The table below lists the maximum atomic spin moment and maximum gap near the Fermi level of 13 point defects in crystals that contain oxygen, all calculated with LAK in VASP 6.6.1. The structures themselves come from an earlier relaxation with PBEsol.

```
crystal   crystal structure                            defect  max. spin moment of an atom (μB)  max. gap near the Fermi level (eV)
LiTaGeO5               C2/c      Ta vacancy, cell of 31 atoms                              0.81                               2.681
In2Ge2O7              Fd-3m        Mg-doped, cell of 44 atoms                              0.08                               2.426
SiGeO4                 P2_1  F interstitial, cell of 25 atoms                              0.59                               3.288
TiGeO4                 Cmmm      Ti vacancy, cell of 23 atoms                              0.65                               2.526
Mg4ZnO5                C2/m        As-doped, cell of 30 atoms                              0.37                               1.857
NaScO2                 R-3m      Sc vacancy, cell of 27 atoms                              0.37                               4.776
CaNi2O4              I4_1/a      Ca vacancy, cell of 27 atoms                              0.93                               0.286
SiO2               P4_12_12                           12.5% B                              0.22                               5.658
MgZnGeO4               Imma      Ge vacancy, cell of 27 atoms                              0.42                               2.381
HfTi3O8                Amm2                           12.5% F                              0.45                               3.090
ZrHfO4                 C2/m      Hf vacancy, cell of 35 atoms                              0.71                               3.234
ZrHf3O8                Amm2        La-doped, cell of 24 atoms                              0.45                               4.316
ZrO2                 P2_1/c      Zr vacancy, cell of 23 atoms                              0.72                               2.966
```

In this table, maximum gap near the Fermi level and maximum atomic spin moment show no clear relation to each other. Looking at maximum atomic spin moment alone, the Ca vacancy in CaNi2O4 leads with 0.93 μB, and Mg-doped In2Ge2O7 trails with 0.08 μB.